The band gaps below were calculated for 8 crystals that contain oxygen with PBEsol, using SIESTA 5.4.2. All crystal structures had first been relaxed with PBE. Unlike the other columns, mean atomic mass is taken from the formula rather than calculated. These calculations do not show whether all of these crystals can be made. Some exist only on paper.

```
crystal    structure  band gap (eV)  mean atomic mass (u)
NbRuPb2O6     P4/mmm            0.0                 70.44
MgZn3SnO6        R3m            0.2                 39.56
NiO        NiAs type            0.5                 37.35
GeNi2O4       spinel            0.6                 36.29
MnO             R-3m            0.8                 35.47
Mn3Cr3O8        R-3m            0.0                 32.06
YNbSi2O8       I-4m2            2.5                 30.50
MgNiO2          R-3m            0.9                 28.75
```

By and large, the crystals with the higher mean atomic mass are those with the smaller band gap. Compare NiO with Mn3Cr3O8. With 37.35 u, NiO has the higher mean atomic mass (against 32.06 u), yet its band gap of 0.5 eV is larger than the 0.0 eV of Mn3Cr3O8.